Mean nearest-neighbour distance and minimum direct gap of films that contain zirconium

Table 1 gives calculated values of mean nearest-neighbour distance and minimum direct gap for 9 films that contain zirconium. The calculations used PBEsol and were run in GPAW.

| crystal | crystal structure | film | mean nearest-neighbour distance (Å) | minimum direct gap (eV) |
|---|---|---|---|---|
| ZrHfO4(100) | P2_1 | 10.1 Å | 2.052 | 3.47 |
| ZrGeTe4(110) | Cmc2_1 | 11.5 Å | 2.719 | 0.59 |
| ZrSiO4(001) | I4_1/a | 7.8 Å | 1.741 | 4.24 |
| ZrTiO4(100) | C2 | 7.3 Å | 1.879 | 3.13 |
| ZrO2(010) | P2_1/c | 5.2 Å | 1.965 | 2.24 |
| ZrGeO4(100) | I-4m2 | 7.6 Å | 1.876 | 3.03 |
| ZrHfSe2O2(010) | – | 7 Å, Se at the surface | 2.226 | 0.27 |
| ZrHfS4(010) | P2_1/c | 6.3 Å | 2.423 | 2.19 |
| ZrSiC2(11-20) | R3m | 6.6 Å | 1.924 | 0.88 |

Where the minimum direct gap is larger, the mean nearest-neighbour distance is usually smaller. The trend does not hold for ZrHfO4(100) relative to ZrGeO4(100). The minimum direct gap is larger for ZrHfO4(100) (3.47 eV) than for ZrGeO4(100) (3.03 eV). The mean nearest-neighbour distance of ZrHfO4(100) (2.052 Å) is nonetheless larger than that of ZrGeO4(100) (1.876 Å). Across the table, the mean nearest-neighbour distance is largest for ZrGeTe4(110) and smallest for ZrSiO4(001). The two values are 2.719 Å and 1.741 Å.